**Computed maximum atomic spin moment and defect formation energy, sodium vacancies in crystals that contain oxygen**

Below are maximum atomic spin moment and defect formation energy for 9 sodium vacancies in crystals that contain oxygen. All values come from PBE calculations run in GPAW.

```
crystal   crystal structure                                                                  defect  max. spin moment of an atom (μB)  defect formation energy (eV)
Na2PtO2                Immm   Na vacancy, −1.2% biaxial strain in the (001) plane, cell of 34 atoms                             0.093                           1.7
Na2SeO4                Fddd                                            Na vacancy, cell of 27 atoms                             0.060                           5.0
Na5ReO6                C2/m                              Na vacancy (site 1 of 3), cell of 35 atoms                             0.089                           3.8
Na2CaOF2             P4/mmm                                            Na vacancy, cell of 23 atoms                             0.160                           3.0
KNaSb2O6                 R3                                            Na vacancy, cell of 39 atoms                             0.041                           4.6
NaAlO2                 R-3m  Na vacancy, +1.2% biaxial strain in the (0001) plane, cell of 27 atoms                             0.064                           3.5
NaO                   P-62m                              Na vacancy (site 1 of 2), cell of 35 atoms                             0.095                           2.3
Na5Ag3O4             I4/mmm                             Na vacancy (10-fold site), cell of 23 atoms                             0.147                           1.9
NaInO2                 R-3m  Na vacancy, +2.4% biaxial strain in the (0001) plane, cell of 27 atoms                             0.077                           3.9
```

Defect formation energy and maximum atomic spin moment mostly change in opposite directions, with higher defect formation energies going along with smaller maximum atomic spin moments. Compare the Na vacancy in Na2CaOF2 and the Na vacancy in Na2PtO2. With 3.0 eV, the defect formation energy of the Na vacancy in Na2CaOF2 is higher than the 1.7 eV of the Na vacancy in Na2PtO2, yet its maximum atomic spin moment, 0.160 μB, is larger than 0.093 μB. The energies refer to neutral defects and to atoms taken from or returned to the pure elements.